Calculated band gap and mean nearest-neighbour distance are tabulated for 13 crystals that contain copper. Calculations were done with PBEsol+D3(BJ) in SIESTA. Mean atomic masses are taken from the formulas, not from the calculations.

```json
[
  {"crystal": "LiCuS", "structure": "half-Heusler", "band gap (eV)": 1.22, "mean atomic mass (u)": 34, "mean nearest-neighbour distance (Å)": 2.3453},
  {"crystal": "CuCl", "structure": "zinc blende", "band gap (eV)": 1.06, "mean atomic mass (u)": 49, "mean nearest-neighbour distance (Å)": 2.2827},
  {"crystal": "CuCl", "structure": "rock salt", "band gap (eV)": 0.86, "mean atomic mass (u)": 49, "mean nearest-neighbour distance (Å)": 2.4752},
  {"crystal": "CuCl", "structure": "wurtzite", "band gap (eV)": 1.09, "mean atomic mass (u)": 49, "mean nearest-neighbour distance (Å)": 2.2610},
  {"crystal": "Cu2S", "structure": "Pn-3m", "band gap (eV)": 1.34, "mean atomic mass (u)": 53, "mean nearest-neighbour distance (Å)": 2.0880},
  {"crystal": "CsCu3S2", "structure": "C2/m", "band gap (eV)": 0.76, "mean atomic mass (u)": 65, "mean nearest-neighbour distance (Å)": 2.4360},
  {"crystal": "Cs2CuBiF6", "structure": "Fm-3m", "band gap (eV)": 1.16, "mean atomic mass (u)": 65, "mean nearest-neighbour distance (Å)": 2.3647},
  {"crystal": "Cu2Se", "structure": "Pn-3m", "band gap (eV)": 1.80, "mean atomic mass (u)": 69, "mean nearest-neighbour distance (Å)": 2.2188},
  {"crystal": "GaCuTeS", "structure": "R3m", "band gap (eV)": 0.15, "mean atomic mass (u)": 73, "mean nearest-neighbour distance (Å)": 2.3388},
  {"crystal": "Zn2Cu4GeSnSe8", "structure": "C2", "band gap (eV)": 0.00, "mean atomic mass (u)": 76, "mean nearest-neighbour distance (Å)": 2.4026},
  {"crystal": "Cu2ZnSnSe4", "structure": "I-4", "band gap (eV)": 0.00, "mean atomic mass (u)": 78, "mean nearest-neighbour distance (Å)": 2.4179},
  {"crystal": "CdCu2SnSe4", "structure": "I-4", "band gap (eV)": 0.00, "mean atomic mass (u)": 84, "mean nearest-neighbour distance (Å)": 2.4419},
  {"crystal": "Cu2HgSnSe4", "structure": "I-4", "band gap (eV)": 0.00, "mean atomic mass (u)": 95, "mean nearest-neighbour distance (Å)": 2.4488}
]
```

The mean nearest-neighbour distance ranges from 2.0880 Å for Cu2S to 2.4752 Å for CuCl (rock salt). A tendency is seen: as the mean nearest-neighbour distance rises, the band gap mostly falls. Against this trend, the band gap of CuCl (rock salt) (0.86 eV) is larger than that of Zn2Cu4GeSnSe8 (0.00 eV), even though the mean nearest-neighbour distance of CuCl (rock salt) (2.4752 Å) is larger than that of Zn2Cu4GeSnSe8 (2.4026 Å). Similar mean nearest-neighbour distance does not imply similar band gap, as shown by CsCu3S2 (2.4360 Å, 0.76 eV) and CdCu2SnSe4 (2.4419 Å, 0.00 eV).